**Computed band gaps of crystals of space group Cm**

We calculate the band gaps of 9 crystals of space group Cm with WC, using GPAW, and collect the results below. Before these runs, PBEsol relaxes each crystal structure. The mean atomic mass does not come from the calculations. It follows directly from the formula.

| crystal | band gap (eV) | mean atomic mass (u) |
|---|---|---|
| Si5GeC6 | 1.274 | 23.8 |
| Si5SnC6 | 0.835 | 27.6 |
| Si5PbC6 | 0.588 | 35.0 |
| Ge3PbTe4 | 0.561 | 116.9 |
| Si9GeSn2 | 0.200 | 46.9 |
| TaVSi2Ge2 | 0.000 | 72.2 |
| In4Ag6AuPd | 0.000 | 117.5 |
| TaWSi2Ge2 | 0.000 | 94.4 |
| Si5GePb2 | 0.000 | 78.4 |

In general, where the mean atomic mass is higher, the band gap is smaller. Compare Ge3PbTe4 and TaVSi2Ge2. The mean atomic mass of Ge3PbTe4 is higher, 116.9 u against 72.2 u, yet its band gap of 0.561 eV is larger than the 0.000 eV of TaVSi2Ge2.

Ge3PbTe4 and In4Ag6AuPd have nearly the same mean atomic mass, 116.9 u and 117.5 u, but clearly different band gaps, 0.561 eV and 0.000 eV. Crystals that contain carbon, 3 in all, average 0.899 eV in band gap, against 0.127 eV for the remainder. Moving one element down its group, the band gap falls at each step: Si5GeC6 1.274 eV, Si5SnC6 0.835 eV, Si5PbC6 0.588 eV.

Measured band gaps are usually larger than those that WC gives.